We calculated the minimum direct gaps of 8 crystals of space group P3m1 with optB88-vdW, using Quantum ESPRESSO 7.5, and collected the results in the table below. Before the calculations, each structure was relaxed with PBE. Unlike the other columns, the mean atomic mass needs no calculation. The formula gives it.

| crystal | minimum direct gap (eV) | mean atomic mass (u) |
|---|---|---|
| Cd3Se2S | 0.4 | 87.87 |
| ZnCdSeS | 0.5 | 72.21 |
| Al2GaAs2P | 1.1 | 50.75 |
| Zn3Se2S | 1.1 | 64.36 |
| MgZn3O4 | 1.2 | 35.56 |
| MgZnSeS | 1.5 | 50.18 |
| ScInN2 | 1.5 | 46.95 |
| Mg3Se2S | 2.6 | 43.82 |

The minimum direct gap is largest for Mg3Se2S (2.6 eV) and smallest for Cd3Se2S (0.4 eV). Where the mean atomic mass is higher, the minimum direct gap is usually smaller.

The tendency does not hold for MgZnSeS and MgZn3O4. With 50.18 u, MgZnSeS has a higher mean atomic mass than MgZn3O4 (35.56 u), while its minimum direct gap, 1.5 eV, is larger than that of MgZn3O4 (1.2 eV). Crystals that contain magnesium (3 of them) average 1.8 eV in minimum direct gap, against 0.9 eV for the remainder.